A table of calculated effective electron mass, mean nearest-neighbour distance, minimum direct gap and formation energy for crystals of space group Amm2

We calculated the effective electron mass, mean nearest-neighbour distance, minimum direct gap and formation energy of 15 crystals of space group Amm2 with PBE, using VASP 6.6.1, and collected the results in the table below.

| crystal | electron mass (mₑ) | mean nearest-neighbour distance (Å) | minimum direct gap (eV) | formation energy (eV/atom) |
|---|---|---|---|---|
| Ga4As3P | 0.031 | 2.44 | 0.44 | -0.3585 |
| Al4SbAs3 | 0.108 | 2.51 | 0.71 | -0.3768 |
| AlGaIn6Se8 | 0.465 | 2.64 | 0.56 | -0.5254 |
| MgCd2HgSe4 | 0.042 | 2.65 | 0.32 | -0.6679 |
| Na5LiS6 | 0.369 | 2.49 | 1.64 | -0.8277 |
| NaLaHf2Se6 | 0.434 | 2.68 | 0.94 | -1.2961 |
| MgCd2PbO4 | 0.717 | 2.14 | 1.59 | -1.3310 |
| NbPb2AsO6 | 0.545 | 1.95 | 1.97 | -1.6894 |
| KLuSn2O6 | 0.200 | 2.14 | 1.85 | -2.0231 |
| ZrHfGe2O6 | 0.586 | 1.96 | 3.04 | -2.3920 |
| KLiTa2O6 | 0.487 | 2.02 | 2.82 | -2.6522 |
| Mg2ZrTiO6 | 0.525 | 1.93 | 3.10 | -2.7867 |
| Zr2HfSiO8 | 0.772 | 1.92 | 3.60 | -3.0554 |
| Ba3HfTi2O9 | 0.868 | 2.14 | 2.52 | -3.2110 |
| Ba2SrZr3O9 | 0.533 | 2.25 | 3.46 | -3.3049 |

Crystals with a higher formation energy mostly showed a smaller minimum direct gap. One deviation concerned Al4SbAs3 and MgCd2HgSe4. Although Al4SbAs3 had the higher formation energy, with -0.3768 eV/atom against -0.6679 eV/atom, its minimum direct gap (0.71 eV) was larger than that of MgCd2HgSe4 (0.32 eV).